**Density of states near the Fermi level, density and band gap of crystals that contain strontium**

Calculations with PBE in GPAW 26.7.0 give the density of states near the Fermi level, density and band gap of the 7 crystals that contain strontium listed here.

| crystal | structure | DOS within 0.2 eV of the Fermi level (states/eV per atom) | density (g/cm³) | band gap (eV) |
|---|---|---|---|---|
| Sr3Cd | Fm-3m | 0.998 | 3.73 | 0.0 |
| SrNbO3 | cubic perovskite | 0.250 | 5.69 | 0.0 |
| Sr2AgAuAs2 | P-6m2 | 0.031 | 6.82 | 0.0 |
| Sr2TiIrO6 | I4/m | 0.453 | 6.88 | 0.0 |
| BaSrHfNbO6 | F-43m | 0.233 | 6.95 | 0.0 |
| SrNb2PbO6 | P4/mmm | 0.325 | 7.12 | 0.0 |
| SrRu2As2 | I4/mmm | 0.371 | 7.24 | 0.0 |

The density ranges from 3.73 g/cm³ for Sr3Cd to 7.24 g/cm³ for SrRu2As2. Knowing the density of a crystal in this table says little about its density of states near the Fermi level. The density does not settle the density of states near the Fermi level, as Sr2AgAuAs2 and Sr2TiIrO6 show. Their density is close (6.82 g/cm³ against 6.88 g/cm³), while their density of states near the Fermi level is 0.031 states/eV per atom against 0.453 states/eV per atom.